**Crystals that contain gallium: densities of states near the Fermi level**

Below are 11 crystals that contain gallium. The columns give their densities of states near the Fermi level. These values come from rev-vdW-DF2 calculations in VASP. The structures used here come from a relaxation with PBE. The column for mean atomic mass needs no calculation. It follows directly from the formula.

```
crystal           DOS within 0.2 eV of the Fermi level (states/eV per atom)  mean atomic mass (u)
TaGa3 (I4/mmm)                                                        0.237                  97.5
Zn6GaBi (R-3m)                                                        0.335                  83.9
ScGaInAs3 (I4mm)                                                      0.405                  75.7
Al3Ga (C2/m)                                                          0.410                  37.7
GaMo6P (Pm-3)                                                         0.440                  84.5
GaMo6As (Pm-3)                                                        0.468                  90.0
ScGaInSb3 (I4mm)                                                      0.480                  99.1
GaMo6Sb (Pm-3)                                                        0.515                  95.9
GaMo6Bi (Pm-3)                                                        0.538                 106.8
GaPb6Bi (R-3m)                                                        0.627                 190.2
Zr3Ta3Ga4 (Amm2)                                                      0.712                 109.5
```

Crystals with a higher density of states near the Fermi level mostly have a higher mean atomic mass as well. This is a tendency, not a strict rule. An exception: Al3Ga has a density of states near the Fermi level of 0.410 states/eV per atom, above the 0.237 states/eV per atom of TaGa3. Its mean atomic mass, 37.7 u, is lower than the 97.5 u of TaGa3.

Only one element differs along GaMo6P 0.440 states/eV per atom, GaMo6As 0.468 states/eV per atom, GaMo6Sb 0.515 states/eV per atom, GaMo6Bi 0.538 states/eV per atom. It moves down the periodic table within its group. The density of states near the Fermi level goes up each time. The density of states near the Fermi level ranges from 0.237 states/eV per atom to 0.712 states/eV per atom. The low end is TaGa3. The high end is Zr3Ta3Ga4.